Density and mean nearest-neighbour distance in a set of crystals that contain platinum

The table below lists density and mean nearest-neighbour distance for 14 crystals that contain platinum, all calculated with SCAN+rVV10 in VASP. As with any calculation of this kind, it is not clear from these results whether all of these crystals can be made. Some have never been made.

| crystal | structure | density (g/cm³) | mean nearest-neighbour distance (Å) |
|---|---|---|---|
| Pt3Ir | P4/mmm | 22.3 | 2.6956 |
| CuPt3 | P4/mmm | 19.4 | 2.6422 |
| MgPt2W | P4/mmm | 16.7 | 2.7377 |
| FePt | P4/mmm | 15.5 | 2.6550 |
| MgTiPt2 | P4/mmm | 12.9 | 2.7150 |
| PtO2 | CdI2 type | 11.1 | 2.0251 |
| Pt3Te4Se2 | R3 | 10.1 | 2.6036 |
| BaPt | NiAs type | 9.4 | 2.9358 |
| PtSe2 | CdI2 type | 9.1 | 2.4948 |
| HgPtS2 | P3m1 | 8.3 | 2.6166 |
| PtS2 | CdI2 type | 7.6 | 2.3721 |
| Sr2TiPtO6 | I4/m | 7.1 | 2.0800 |
| SrCaTiPtO6 | I-4 | 6.6 | 2.0571 |
| Ca2TiPtO6 | I4/m | 6.1 | 2.0373 |

Pt3Ir has the highest density here (22.3 g/cm³), and Ca2TiPtO6 the lowest (6.1 g/cm³). Crystals with a higher density mostly have a larger mean nearest-neighbour distance as well, though not in every case. Not every crystal follows the trend. For CuPt3 the density is 19.4 g/cm³, higher than the 9.4 g/cm³ of BaPt, and still its mean nearest-neighbour distance (2.6422 Å) is smaller than that of BaPt (2.9358 Å). If you take the 4 crystals that contain oxygen, their density averages 7.7 g/cm³, while the rest come to 13.1 g/cm³. Going down the group in PtO2 11.1 g/cm³, PtS2 7.6 g/cm³, PtSe2 9.1 g/cm³, the density doesn't change in one direction all the way.